## Crystals that contain yttrium: mean nearest-neighbour distance and density of states near the Fermi level

Each row is one of 10 crystals that contain yttrium. The columns hold mean nearest-neighbour distance and density of states near the Fermi level. The values come from LDA calculations run in Quantum ESPRESSO.

| crystal | structure | mean nearest-neighbour distance (Å) | DOS within 0.2 eV of the Fermi level (states/eV per atom) |
|---|---|---|---|
| YS | rock salt | 2.7076 | 0.4 |
| Y5P2N3 | R-3m | 2.5053 | 0.2 |
| YNi2Si2 | I4/mmm | 2.4054 | 0.6 |
| YAg | CsCl type | 3.0639 | 0.7 |
| YMg2 | P6_3/mmc | 3.1873 | 0.9 |
| YSe | rock salt | 2.8213 | 0.5 |
| YB6 | Pm-3m | 1.8037 | 0.1 |
| YZn | CsCl type | 3.0054 | 1.2 |
| YNi2P2 | I4/mmm | 2.3662 | 0.3 |
| Y3PbC | Pm-3m | 2.6052 | 0.4 |

Where the density of states near the Fermi level is higher, the mean nearest-neighbour distance is usually larger too. Compare YNi2Si2 with YS. The density of states near the Fermi level of YNi2Si2, 0.6 states/eV per atom, is higher than the 0.4 states/eV per atom of YS. The mean nearest-neighbour distance of YNi2Si2, 2.4054 Å, is smaller than the 2.7076 Å of YS. This goes against the tendency. The density of states near the Fermi level ranges from 0.1 states/eV per atom for YB6 to 1.2 states/eV per atom for YZn.